### Crystals that contain lanthanum, with calculated elastic constant C33, density and mean nearest-neighbour distance

Values of elastic constant C33, density and mean nearest-neighbour distance for 13 crystals that contain lanthanum. They were calculated in SevenNet 0.13.0 with SevenNet-0. Mean atomic mass does not depend on the calculations. The formula fixes it.

```
crystal     structure  C33 (GPa)  density (g/cm³)  mean nearest-neighbour distance (Å)  mean atomic mass (u)
KLaRu2O6       P4/mmm     250.54            6.284                                 2.14                    48
LaH2F          P6/mmm     243.19            3.765                                 2.38                    40
LaTiSO2        P4/mmm     208.69            5.460                                 2.25                    50
La3Si2N3O4      I-4m2     205.09            6.661                                 2.11                    48
LaAgO2           R-3m     163.04            5.841                                 2.17                    70
LaY4P5           R-3m     123.81            4.538                                 2.86                    65
La2PtSnO6         R-3     119.68            8.191                                 2.17                    69
La2PdPtBi2        R3m      97.15            9.761                                 3.00                   166
La6ZnInC2      P4/mmm      88.35            6.072                                 2.82                   104
Li3LaBiP         P3m1      77.45            5.202                                 2.71                    67
LaAl2Pb2        P-3m1      68.45            7.016                                 3.02                   121
La2TiBiO6          R3      47.39            6.457                                 2.13                    63
LaAgTe2          R-3m      41.90            6.606                                 3.13                   125
```

A higher mean atomic mass mostly goes with a lower elastic constant C33 in this table. Compare LaAgO2 with La2TiBiO6. LaAgO2 has the higher mean atomic mass (70 u against 63 u), but its elastic constant C33 is higher (163.04 GPa against 47.39 GPa). La2PdPtBi2 and Li3LaBiP do not follow the trend either. The mean atomic mass of La2PdPtBi2 (166 u) is higher than that of Li3LaBiP (67 u), but the elastic constant C33 of La2PdPtBi2 (97.15 GPa) is higher than the elastic constant C33 of Li3LaBiP (77.45 GPa). Mean elastic constant C33: 74.00 GPa for the 3 crystals that contain bismuth, 151.27 GPa for the rest. The elastic constant C33 of KLaRu2O6 is 250.54 GPa, the highest here. The elastic constant C33 of LaAgTe2 is 41.90 GPa, the lowest here.